Using CP2K with PBE, we calculated the density of states near the Fermi level and mean nearest-neighbour distance of 10 crystals that contain phosphorus, and the results are collected in the table. Unlike the other columns, the mean atomic mass comes directly from the formula, not from calculation.

| crystal | DOS within 0.2 eV of the Fermi level (states/eV per atom) | mean nearest-neighbour distance (Å) | mean atomic mass (u) |
|---|---|---|---|
| BiP (WC type) | 0.478 | 2.97 | 120.0 |
| Au2P (cubic Laves) | 0.277 | 2.89 | 141.6 |
| BiP (zinc blende) | 0.445 | 2.83 | 120.0 |
| Ta3NbP4 (Pmm2) | 0.175 | 2.54 | 95.0 |
| TaWMoP3 (P-6) | 0.332 | 2.48 | 92.3 |
| Rh2P (antifluorite) | 0.328 | 2.41 | 78.9 |
| Cu3AsP (Cmme) | 0.539 | 2.35 | 59.3 |
| Nb4P2O (P-6m2) | 0.489 | 2.29 | 64.2 |
| Ga5AsP3N (Cm) | 0.009 | 2.24 | 53.0 |
| AlGaPN (Pm) | 0.075 | 2.06 | 35.4 |

BiP (WC type) has the largest mean nearest-neighbour distance in the table, at 2.97 Å, and AlGaPN the smallest, at 2.06 Å. Mean nearest-neighbour distance and mean atomic mass tend to rise together here: where the mean nearest-neighbour distance is larger, the mean atomic mass is usually higher too. For BiP (WC type) (mean nearest-neighbour distance 2.97 Å, mean atomic mass 120.0 u) and Au2P (mean nearest-neighbour distance 2.89 Å, mean atomic mass 141.6 u), the tendency fails: the larger mean nearest-neighbour distance belongs to BiP (WC type), yet its mean atomic mass is lower.